**Table of Young's modulus, Poisson's ratio and longitudinal speed of sound for crystals that contain zinc**

This step of the workflow collects the Young's modulus, Poisson's ratio and longitudinal speed of sound of 10 crystals that contain zinc, each calculated with LDA using the unnamed code.

```
crystal,structure,Young's modulus (GPa),Poisson's ratio,longitudinal speed of sound (km/s)
ZnCd3Te4,P-43m,46,0.340,3.4
ZnCd2Te2Se,Imm2,49,0.345,3.6
Zn2TeSe,P-4m2,73,0.304,4.2
Zn5CdS5O,P3m1,59,0.386,4.9
MnZn3S4,Pm-3m,134,0.276,5.7
CaZnO2,P3m1,64,0.402,5.8
ZnIn2O4,spinel,170,0.328,6.0
ZnFe2Co4Si,P4/nmm,265,0.319,6.6
ZnFe2Co4Si,P4/mmm,270,0.317,6.6
MgZnO2,P3m1,121,0.359,6.8
```

In this table, a higher longitudinal speed of sound mostly goes along with a higher Young's modulus. One exception is MgZnO2 compared with ZnIn2O4: its longitudinal speed of sound is higher, 6.8 km/s against 6.0 km/s, but its Young's modulus of 121 GPa is lower than the 170 GPa of ZnIn2O4. The 3 crystals that contain cadmium have a mean Young's modulus of 51 GPa, against 157 GPa for the rest.